### Crystals of space group P-4m2 that contain tungsten: density of states near the Fermi level and density

For 6 crystals of space group P-4m2 that contain tungsten, the density of states near the Fermi level and density were calculated with PBE using VASP. The results are given below. The mean atomic mass in the table is taken from the chemical formula, not from the calculations.

| crystal | mean atomic mass (u) | DOS within 0.2 eV of the Fermi level (states/eV per atom) | density (g/cm³) |
|---|---|---|---|
| KCuWN2 | 62.9 | 0.6 | 6.08 |
| TiW7 | 166.8 | 0.7 | 16.93 |
| TaW7 | 183.5 | 0.4 | 18.31 |
| WSiC2 | 59.0 | 0.7 | 8.20 |
| W7Mo | 172.9 | 0.3 | 17.54 |
| NaW7 | 163.7 | 0.6 | 16.43 |

- The highest density in the table belongs to TaW7, at 18.31 g/cm³. The lowest density belongs to KCuWN2, at 6.08 g/cm³.
- The mean atomic mass is mostly higher where the density is higher, though not in every case.
- The tendency does not hold for WSiC2 and KCuWN2. Although WSiC2 has the higher density, 8.20 g/cm³ compared with 6.08 g/cm³, its mean atomic mass of 59.0 u is lower than the 62.9 u of KCuWN2.
- KCuWN2 is less dense than WSiC2 because its atoms occupy more room (17.18 Å³ against 11.95 Å³). This outweighs its heavier atoms.